Calculations with PET-OMat-S+D3(BJ) in UPET supply the lattice parameter c, Young's modulus and mean nearest-neighbour distance of the 10 crystals with the wurtzite structure gathered in the following table.

```
crystal,c (Å),Young's modulus (GPa),mean nearest-neighbour distance (Å)
HgTe,7.59,35.17,2.8361
InAs,7.09,63.99,2.6469
ZnTe,7.06,53.94,2.6363
InP,6.82,80.19,2.5496
CdS,6.75,43.60,2.5390
MgS,6.38,45.06,2.4340
MgO,5.04,112.20,1.9755
GaN,5.21,283.79,1.9538
AlN,4.97,306.26,1.8881
BN,4.20,866.45,1.5580
```

Across the table, the mean nearest-neighbour distance is largest for HgTe (2.8361 Å) and smallest for BN (1.5580 Å). Broadly, the mean nearest-neighbour distance and the lattice parameter c move in the same direction: the larger the one, the larger the other, with some exceptions. An exception appears with MgO and GaN. Although MgO has the larger mean nearest-neighbour distance (1.9755 Å against 1.9538 Å), its lattice parameter c of 5.04 Å is smaller than the 5.21 Å of GaN.